### Crystals of four elements, calculated Debye temperatures

The table holds Debye temperatures for 15 crystals of four elements. The values come from SevenNet-0 calculations run in SevenNet. No calculation lies behind the mean atomic mass. The formula fixes it.

```
crystal,mean atomic mass (u),elastic Debye temperature (K)
Ba3ZrSn2O9 (Cmmm),59,479.4
ZrHfTa2O8 (Pm),63,357.2
NaFeAsO4 (Pnma),31,361.4
CdCu2SiO4 (Pmn2_1),41,301.1
Al2Ga9InN12 (Cm),40,576.2
Ni2PdIrGe4 (Pm),88,223.4
MgZn2CdO4 (Cm),41,360.8
NaTi4BiO8 (R3m),39,325.8
AlGaPt10P2 (Pmmm),151,190.5
Sr2HfTiO6 (Fm-3m),50,543.4
Zr4CrC2N3 (I4/mmm),48,588.4
SiGeSn2O8 (Immm),39,634.4
Sc9In2SnB3 (P-3m1),52,234.9
AlGa3Bi2As2 (Cm),100,177.6
Ca3Ag3AsP2 (P-6),65,256.5
```

Debye temperature ranges from 177.6 K for AlGa3Bi2As2 to 634.4 K for SiGeSn2O8. As a rule, a higher Debye temperature goes with a lower mean atomic mass, though not in every case. Sr2HfTiO6 goes against this: its Debye temperature is higher than that of NaTi4BiO8 (543.4 K against 325.8 K), yet its mean atomic mass is higher (50 u against 39 u). The mean Debye temperature is 265.2 K among the 3 crystals that contain arsenic and 401.3 K among the rest.